**Data brief: Young's modulus, Poisson's ratio and longitudinal speed of sound of crystals of space group Cm**

The table lists the Young's modulus, Poisson's ratio and longitudinal speed of sound of 11 crystals of space group Cm, calculated with PET-OMAD-S in UPET.

| crystal | Young's modulus (GPa) | Poisson's ratio | longitudinal speed of sound (km/s) |
|---|---|---|---|
| B2PN | 422.35 | 0.18 | 12.0 |
| YGaN2 | 122.52 | 0.35 | 6.0 |
| Zn5SeS4 | 83.91 | 0.31 | 5.1 |
| Nb2SbPS2 | 122.24 | 0.26 | 5.0 |
| Ga4InAs2P3 | 94.37 | 0.27 | 5.0 |
| AlGa5As6 | 90.95 | 0.27 | 4.8 |
| Si4GePb2C5 | 75.22 | 0.29 | 4.4 |
| ZnCd4SeS4 | 51.50 | 0.36 | 4.2 |
| Cd4TeSe2S | 40.34 | 0.36 | 3.5 |
| Mg2ZnHgTe4 | 34.65 | 0.35 | 3.2 |
| ZnHg3Te2Se2 | 39.59 | 0.36 | 3.0 |

The highest Young's modulus belongs to B2PN and the lowest Young's modulus to Mg2ZnHgTe4. The longitudinal speed of sound and the Young's modulus broadly move together: crystals with a higher longitudinal speed of sound generally have a higher Young's modulus. Zn5SeS4 and Nb2SbPS2 run against this: Zn5SeS4 has the higher longitudinal speed of sound (5.1 km/s against 5.0 km/s), yet its Young's modulus is lower, 83.91 GPa against 122.24 GPa. Splitting the table, the 3 crystals that contain phosphorus give a mean Young's modulus of 212.99 GPa, and the rest give 67.33 GPa.